# Maximum gap near the Fermi level, change in volume per atom and distance to the site's neighbours of point defects in crystals that contain strontium

The table lists the maximum gap near the Fermi level, change in volume per atom and distance to the site's neighbours of 7 point defects in crystals that contain strontium. All values were calculated with r2SCAN in the unnamed plane-wave code.

<table>
<tr><th>crystal</th><th>crystal structure</th><th>defect</th><th>max. gap near the Fermi level (eV)</th><th>change in volume (%)</th><th>mean distance to neighbours (Å)</th></tr>
<tr><td>Sr2TiO4</td><td>I4/mmm</td><td>2.78% Se</td><td>2.1</td><td>2.4</td><td>2.54</td></tr>
<tr><td>SrMoO4</td><td>I4_1/a</td><td>Ba-doped, cell of 48 atoms</td><td>4.2</td><td>1.8</td><td>2.70</td></tr>
<tr><td>SrO2</td><td>Cmcm</td><td>6.25% Ba</td><td>3.0</td><td>1.3</td><td>2.64</td></tr>
<tr><td>Sr6GaN5</td><td>P6_3/mcm</td><td>O-doped, cell of 24 atoms</td><td>0.7</td><td>0.0</td><td>1.94</td></tr>
<tr><td>SrCl2</td><td>fluorite</td><td>Na-doped, cell of 48 atoms</td><td>5.9</td><td>-0.4</td><td>3.04</td></tr>
<tr><td>SrS</td><td>rock salt</td><td>N-doped, cell of 54 atoms</td><td>2.2</td><td>-1.0</td><td>2.88</td></tr>
<tr><td>Sr3Si2Sb4</td><td>C2/c</td><td>S-doped, cell of 36 atoms</td><td>0.8</td><td>-1.8</td><td>2.23</td></tr>
</table>

The range of maximum gap near the Fermi level runs from 0.7 eV for O-doped Sr6GaN5 up to 5.9 eV for Na-doped SrCl2. There is a clear tendency here. Where the distance to the site's neighbours is larger, the maximum gap near the Fermi level is usually larger too. Compare N-doped SrS and Ba-doped SrMoO4. The distance to the site's neighbours is 2.88 Å for N-doped SrS and 2.70 Å for Ba-doped SrMoO4, so N-doped SrS has the larger distance to the site's neighbours. Still, its maximum gap near the Fermi level of 2.2 eV is smaller than the 4.2 eV of Ba-doped SrMoO4.